**A table of calculated density of states near the Fermi level and maximum atomic spin moment for point defects in crystals that contain cobalt**

We calculated the density of states near the Fermi level and maximum atomic spin moment of 7 point defects in crystals that contain cobalt with rev-vdW-DF2, using VASP 6.6.1, and collected the results in the table below. All calculations used structures previously relaxed with PBEsol.

| crystal | crystal structure | defect | DOS within 0.4 eV of the Fermi level (states/eV per atom) | max. spin moment of an atom (μB) |
|---|---|---|---|---|
| Co3Si | P6_3/mmc | Mn-doped, cell of 24 atoms | 1.25 | 2.0 |
| CoCu5 | P-3m1 | 5% Pd | 0.57 | 1.6 |
| Fe3Co5Pd2 | P3m1 | 16.7% Cu | 1.27 | 2.6 |
| FeCo2Si | Heusler | Zn-doped, cell of 32 atoms | 1.04 | 2.7 |
| Co9Cu5 | P3m1 | 11.1% Fe | 0.89 | 2.2 |
| CoNiSi4 | R-3m | Co-on-Si antisite (10-fold site), cell of 24 atoms | 0.36 | 1.0 |
| TiNbCo4 | F-43m | Ti-on-Nb antisite, cell of 24 atoms | 1.45 | 0.0 |

The values gave no indication of a clear link between the maximum atomic spin moment and the density of states near the Fermi level. Of the crystals listed, the Ti-on-Nb antisite in TiNbCo4 had the highest density of states near the Fermi level (1.45 states/eV per atom) and the Co-on-Si antisite in CoNiSi4 the lowest (0.36 states/eV per atom).